**Crystals of space group P4mm: formation energy, volume per atom and minimum direct gap**

The table lists the formation energy, volume per atom and minimum direct gap of 8 crystals of space group P4mm. All values were calculated with AM05 in SIESTA 5.4.2.

\begin{tabular}{lrrr}
\hline
crystal & formation energy (eV/atom) & volume per atom (Å³) & minimum direct gap (eV) \\
\hline
Ba2ZrTiO6 & -3.352 & 13.8 & 2.4 \\
CaTiO3 & -3.308 & 11.6 & 2.8 \\
TiPbSO2 & -1.904 & 16.7 & 1.5 \\
TiSnO3 & -2.335 & 13.1 & 2.3 \\
BaTiO3 & -3.277 & 12.8 & 2.2 \\
RbNaHI & -0.882 & 34.7 & 3.6 \\
TiPbSeO2 & -1.837 & 17.7 & 1.3 \\
SrMg2N2 & -0.781 & 16.5 & 1.4 \\
\hline
\end{tabular}

Of all entries, RbNaHI has the largest volume per atom: 34.7 Å³. At the other end is CaTiO3, with 11.6 Å³. There is a positive tendency. Where the volume per atom is larger, the formation energy is mostly higher too. Not every pair fits. For Ba2ZrTiO6 the volume per atom is 13.8 Å³ and the formation energy is -3.352 eV/atom. For BaTiO3 they are 12.8 Å³ and -3.277 eV/atom. The formation energy of Ba2ZrTiO6 is lower, although its volume per atom is larger. Compare TiPbSO2 and SrMg2N2. Volume per atom: 16.7 Å³ and 16.5 Å³. Formation energy: -1.904 eV/atom and -0.781 eV/atom. Similar volume per atom, different formation energy.